The formation energy and maximum zone-centre phonon frequency without LO shift in this table rest on calculations with PET-OMat-S in UPET 0.3.1 and cover 15 crystals of space group P-42m. The formula of each crystal fixes its mean atomic mass, so this column is not a calculated result.

```
crystal     mean atomic mass (u)  formation energy (eV/atom)  max. phonon at Γ, no LO shift (cm⁻¹)
Zn2CdP2                       61                        0.05                                 353.1
Mg3Cd3Sb4                     90                       -0.05                                 230.5
YAlGa2N4                      39                       -0.85                                 678.3
Mg3Cd3P4                      53                       -0.18                                 322.6
YAl2GaN4                      34                       -1.06                                 686.8
Mg3Cd3As4                     71                       -0.18                                 278.8
GeSnC6                        33                        1.19                                 951.3
Y2ScGaN4                      44                       -1.20                                 591.7
GeSnPb6                      179                        0.26                                 157.8
ScGaB2N4                      24                       -0.63                                 859.5
MgZn5P4                       48                       -0.10                                 325.5
Zn2CdHgTe4                   119                       -0.38                                 161.1
Si14SnPb                      45                        0.13                                 469.8
Zn3Sn3As4                     85                        0.11                                 162.3
Co8GeN                        56                        0.30                                 733.7
```

GeSnC6 shows the highest maximum zone-centre phonon frequency without LO shift in the table, at 951.3 cm⁻¹, while GeSnPb6 shows the lowest maximum zone-centre phonon frequency without LO shift, at 157.8 cm⁻¹. The table shows a tendency for the mean atomic mass to be lower when the maximum zone-centre phonon frequency without LO shift is higher. Compared with Y2ScGaN4, Co8GeN has a higher maximum zone-centre phonon frequency without LO shift (733.7 cm⁻¹ against 591.7 cm⁻¹) and still a mean atomic mass that is higher (56 u against 44 u).